# Selected films with (001) faces: calculated surface energy, minimum direct gap and mean nearest-neighbour distance

The 11 films with (001) faces below are listed with their surface energy, minimum direct gap and mean nearest-neighbour distance, computed by LDA in VASP 6.6.1.

| crystal | crystal structure | film | surface energy (J/m²) | minimum direct gap (eV) | mean nearest-neighbour distance (Å) |
|---|---|---|---|---|---|
| Mg4ZnO5(001) | Immm | 22.1 Å | 2.54 | 2.020 | 2.05 |
| HfO2(001) | rutile | 8.0 Å | 2.41 | 3.199 | 1.98 |
| SiO2(001) | P4_12_12 | 10.3 Å | 2.29 | 3.719 | 1.59 |
| TaNO(001) | P2_1/c | 5.1 Å | 1.97 | 1.844 | 1.93 |
| TiO2(001) | P4_2/mnm | 5.8 Å | 1.38 | 2.699 | 1.79 |
| MgO(001) | rock salt | 10.4 Å | 1.17 | 3.773 | 2.08 |
| LiF(001) | rock salt | 5.9 Å | 0.49 | 7.210 | 1.94 |
| CdS(001) | rock salt | 10.8 Å | 0.47 | 1.489 | 2.63 |
| MgSe(001) | rock salt | 5.4 Å | 0.42 | 2.539 | 2.61 |
| LiBeAs(001) | P4/nmm | 6.1 Å | 0.41 | 1.374 | 2.43 |
| PbS(001) | rock salt | 11.7 Å | 0.30 | 1.043 | 2.72 |

The table shows a broad inverse relation between surface energy and mean nearest-neighbour distance: a higher surface energy usually accompanies a smaller mean nearest-neighbour distance. The trend does not hold for Mg4ZnO5(001) relative to TiO2(001): surface energy 2.54 J/m² against 1.38 J/m², mean nearest-neighbour distance 2.05 Å against 1.79 Å. The crystal with the higher surface energy thus has the larger mean nearest-neighbour distance.